### Sheets that contain tellurium: effective electron mass, band gap, energy above the bulk and layer spacing

This table collects 8 sheets that contain tellurium together with their effective electron mass, band gap, energy above the bulk and layer spacing. The values come from calculations with r2SCAN+rVV10, run in VASP.

| crystal | form | electron mass (mₑ) | band gap (eV) | energy above the bulk (J/m²) | layer spacing (Å) |
|---|---|---|---|---|---|
| Sb4Te3Se3 | 2 layers | 0.1 | 0.3 | 0.310 | 10.1718 |
| SnPbTe2 | 2 layers | 0.1 | 0.6 | 0.473 | 6.3338 |
| W2TeS3 | 2 layers | 0.4 | 0.7 | 0.420 | 6.6669 |
| Bi2Te3 | 2 layers | 0.1 | 0.9 | 0.298 | 10.5520 |
| BiSbTeSe2 | 2 layers | 0.1 | 0.9 | 0.315 | 9.9387 |
| MoTe2 | 4 layers | 0.5 | 1.0 | 0.377 | 7.1230 |
| WTe2 | 2 layers | 0.3 | 1.1 | 0.375 | 7.1323 |
| InTe | 2 layers | 0.3 | 1.3 | 0.229 | 8.9977 |

The energy above the bulk runs from 0.229 J/m² for InTe up to 0.473 J/m² for SnPbTe2. There is a tendency here: a larger layer spacing usually goes along with a lower energy above the bulk. The trend is not followed by Sb4Te3Se3 and InTe. The layer spacing of Sb4Te3Se3 is larger (10.1718 Å, against 8.9977 Å for InTe), while the energy above the bulk of Sb4Te3Se3, at 0.310 J/m², is higher than the 0.229 J/m² of InTe.